Table of bulk modulus, shear modulus, heat capacity at 300 K and volume per atom for crystals that contain arsenic

Below are the bulk modulus, shear modulus, heat capacity at 300 K and volume per atom of 12 crystals that contain arsenic. These were computed, not measured. We used PET-OMAD-S as run in UPET.

```
crystal        structure  bulk modulus (GPa)  shear modulus (GPa)  isobaric heat capacity at 300 K (J/(K·mol of atoms))  volume per atom (Å³)
B4As3N             P-43m               172.7                135.5                                                 16.59                  11.5
NbFeAs      half-Heusler               175.6                 80.8                                                 22.93                  15.0
In4AsP3            I-42m                61.9                 30.1                                                 22.96                  26.1
In3AsP2             Imm2                61.0                 29.4                                                 23.06                  26.3
MoAs              I4_1md               189.4                 68.8                                                 23.23                  15.9
Ga4SbAs2P            R3m                61.9                 35.2                                                 23.29                  23.4
OsAs2               Pnnm               160.6                107.0                                                 23.36                  16.9
WAs2                C2/m               149.1                 80.6                                                 23.64                  16.7
Ga3SbAs2           I-4m2                57.2                 33.9                                                 23.64                  24.6
GaIn2SbAs2         I-4m2                49.5                 22.7                                                 23.92                  28.3
GaAs           NiAs type                75.9                 11.5                                                 24.58                  19.0
K4ZnAs2             R-3m                15.4                  6.3                                                 25.03                  35.5
```

We saw a tendency in the table. Where the shear modulus was higher, the volume per atom was mostly smaller. An exception appeared with In4AsP3. Its shear modulus of 30.1 GPa exceeded the 11.5 GPa of GaAs. Its volume per atom of 26.1 Å³ was nonetheless larger than that of GaAs, which was 19.0 Å³. Another case went against the trend. We compared OsAs2 with MoAs. The shear modulus was higher for OsAs2 (107.0 GPa against 68.8 GPa). The volume per atom of OsAs2 was larger than that of MoAs, though (16.9 Å³ against 15.9 Å³). B4As3N had the highest shear modulus in the table, 135.5 GPa. K4ZnAs2 had the lowest, 6.3 GPa. The 4 crystals that contain gallium had a mean shear modulus of 25.8 GPa. The others averaged 67.3 GPa.